**Table of calculated mean nearest-neighbour distance and density for crystals of space group P2/m**

For 17 crystals of space group P2/m, the mean nearest-neighbour distance and density given in the table were obtained from r2SCAN calculations performed with VASP. The column of mean atomic masses is derived from the formulas and is not a result of the calculations.

| crystal | mean nearest-neighbour distance (Å) | mean atomic mass (u) | density (g/cm³) |
|---|---|---|---|
| Mg7ZnO8 | 2.09 | 22.72 | 4.06 |
| LiMgGa2 | 2.77 | 42.67 | 4.20 |
| Mg4GeSnO8 | 1.98 | 29.75 | 4.76 |
| CaZn2N2 | 2.05 | 39.77 | 4.89 |
| MnGaSe2I | 2.61 | 81.90 | 4.98 |
| WTeO6 | 1.89 | 50.93 | 5.79 |
| HfSi2SnO8 | 1.84 | 40.11 | 6.68 |
| HfGe3O8 | 1.91 | 43.70 | 7.18 |
| CoIr2RuSi8 | 2.35 | 64.09 | 7.36 |
| NbMoAs4 | 2.58 | 81.42 | 7.69 |
| SnPb5Se6 | 3.06 | 135.71 | 7.74 |
| PtSnTe4 | 2.80 | 137.36 | 7.95 |
| AlCuAg2 | 2.63 | 76.57 | 8.37 |
| Pt3SnTe8 | 2.73 | 143.73 | 8.55 |
| HfMo3N4 | 2.19 | 65.30 | 10.40 |
| Ti3Ta2Ru5 | 2.68 | 101.09 | 11.21 |
| HfTaNb2N4 | 2.20 | 75.16 | 11.43 |

The mean atomic mass and the density tend to increase together, so that crystals whose mean atomic mass is higher mostly show a higher density. This trend does not hold for every pair, however. Of SnPb5Se6 and HfTaNb2N4, SnPb5Se6 has the higher mean atomic mass (135.71 u against 75.16 u), yet its density (7.74 g/cm³) is lower than that of HfTaNb2N4 (11.43 g/cm³). The atoms of SnPb5Se6 take up more room than those of HfTaNb2N4 (29.1 Å³ against 10.9 Å³ per atom), and this outweighs their greater mass, so that SnPb5Se6 is the less dense of the two. A further exception concerns MnGaSe2I and CoIr2RuSi8: although MnGaSe2I has the higher mean atomic mass (81.90 u against 64.09 u), its density of 4.98 g/cm³ is lower than the 7.36 g/cm³ found for CoIr2RuSi8. The lower density of MnGaSe2I compared with CoIr2RuSi8, despite its heavier atoms, follows from its larger volume per atom, which is 27.3 Å³ for MnGaSe2I and 14.5 Å³ for CoIr2RuSi8. For the 3 crystals that contain magnesium, the mean density amounts to 4.34 g/cm³, whereas the other crystals have a mean of 7.87 g/cm³.